## Calculated Fermi velocity, mean nearest-neighbour distance and density of crystals of two elements

Calculations with PW91 in SIESTA gave the Fermi velocity, mean nearest-neighbour distance and density of 7 crystals of two elements, which are listed here. The column of mean atomic mass follows from composition alone.

\begin{tabular}{lrrrrr}
\hline
crystal & structure & mean Fermi velocity (×10⁵ m/s) & mean atomic mass (u) & mean nearest-neighbour distance (Å) & density (g/cm³) \\
\hline
PtRu2 & CdI2 type & 4.947 & 132 & 2.6407 & 15.180 \\
V3Ga & Cmmm & 2.823 & 56 & 2.6119 & 6.619 \\
PdSi & rock salt & 9.556 & 67 & 2.5384 & 6.827 \\
ZrC & rock salt & 5.615 & 52 & 2.3579 & 6.539 \\
CrN & rock salt & 1.930 & 33 & 2.0850 & 6.046 \\
HfH2 & fluorite & 2.801 & 60 & 2.0470 & 11.349 \\
TiH2 & fluorite & 1.907 & 17 & 1.9129 & 3.843 \\
\hline
\end{tabular}

As a rule, though with exceptions, the crystals with a higher mean atomic mass also have a higher Fermi velocity. The tendency does not hold for HfH2 and ZrC. The mean atomic mass of HfH2 is higher, 60 u against 52 u, but its Fermi velocity, 2.801 ×10⁵ m/s, is lower than that of ZrC, 5.615 ×10⁵ m/s. The highest Fermi velocity in the table belongs to PdSi, at 9.556 ×10⁵ m/s. The lowest Fermi velocity belongs to TiH2, at 1.907 ×10⁵ m/s.